**Table of calculated densities of states near the Fermi level for crystals that contain titanium**

The table below lists the densities of states near the Fermi level of 8 crystals that contain titanium, calculated at the LDA level with FLEUR. The crystal structures used in these calculations had previously been relaxed at the r2SCAN level. The column of mean atomic masses is derived from the formulas and is not a result of the calculations.

\begin{tabular}{lrr}
\hline
crystal & DOS within 0.2 eV of the Fermi level (states/eV per atom) & mean atomic mass (u) \\
\hline
Hf4TiN5 (I4/mmm) & 0.345 & 83.2 \\
Ti2Mo3 (C2/m) & 1.069 & 76.7 \\
Ti3Cu2W (P4/mmm) & 1.196 & 75.8 \\
TiTaAl5W (P4/mmm) & 0.552 & 68.4 \\
TiNb2NiCu6 (P4mm) & 0.825 & 67.4 \\
Zr3TiSi4 (Pm) & 0.297 & 54.2 \\
Ti4Si3Ge (P2/m) & 0.547 & 43.5 \\
TiAl5 (C2/m) & 0.693 & 30.5 \\
\hline
\end{tabular}

Comparing the mean atomic mass with the density of states near the Fermi level, we find no clear trend in this table. The highest density of states near the Fermi level in the table is found for Ti3Cu2W, at 1.196 states/eV per atom, and the lowest for Zr3TiSi4, at 0.297 states/eV per atom.